Density of states near the Fermi level and work function across a set of films that contain aluminium

Using PBE in GPAW, density of states near the Fermi level and work function were calculated for 10 films that contain aluminium, and the table gives the results.

\begin{tabular}{lrrrr}
\hline
crystal & crystal structure & film & DOS within 0.2 eV of the Fermi level (states/eV per atom) & work function (eV) \\
\hline
TaAl(11-20) & R-3m & 7.3 Å & 0.7 & 3.715 \\
AlIn(101) & P4/mmm & 7.7 Å & 0.4 & 3.910 \\
TiAl3Ga(001) & – & 10 Å, Ga at the surface & 0.6 & 4.038 \\
Al3Ag(010) & C2/m & 7.4 Å & 0.4 & 4.063 \\
GaAlSb2(010) & Cm & 11.0 Å & 0.3 & 4.326 \\
Al5Mo(10-10) & P6\_322 & 4.3 Å & 0.7 & 4.397 \\
Al2Pt(110) & antifluorite & 12.6 Å & 0.4 & 4.487 \\
Al3GaPt4(001) & – & 10 Å, Ga at the surface & 0.3 & 4.558 \\
BeAl2Ni3(010) & Cmmm & 18.0 Å & 0.5 & 4.634 \\
AlCo(110) & CsCl type & 6.0 Å & 0.9 & 4.811 \\
\hline
\end{tabular}

At the top of the range, AlCo(110) reaches a work function of 4.811 eV. At the bottom stands TaAl(11-20) with 3.715 eV. Comparing the work function with the density of states near the Fermi level row by row gives no clear pattern.